Calculated volume per atom and density are given for 8 crystals of space group Cmmm that contain antimony. The calculations were done with PET-MAD-S 1.6 in UPET. The mean atomic mass is not a result of the calculations. It follows from the formula.

| crystal | volume per atom (Å³) | mean atomic mass (u) | density (g/cm³) |
|---|---|---|---|
| CuSbF4 | 14.94 | 43.55 | 4.8 |
| AgSbF4 | 17.46 | 50.94 | 4.8 |
| InSbS2O2 | 17.39 | 55.45 | 5.3 |
| BiSbO4 | 14.32 | 65.79 | 7.6 |
| Li3SbTe4 | 25.56 | 81.62 | 5.3 |
| NbSbSe4 | 26.83 | 88.43 | 5.5 |
| Sb | 29.29 | 121.76 | 6.9 |
| CsSbI4 | 54.90 | 127.05 | 3.8 |

At the top of the range in volume per atom stands CsSbI4, with 54.90 Å³. At the bottom stands BiSbO4, with 14.32 Å³. On the whole, the mean atomic mass is higher in crystals whose volume per atom is larger. The trend is not without exceptions. One exception is AgSbF4 compared with BiSbO4: AgSbF4 has the larger volume per atom of the two (17.46 Å³ against 14.32 Å³), yet its mean atomic mass is lower (50.94 u against 65.79 u).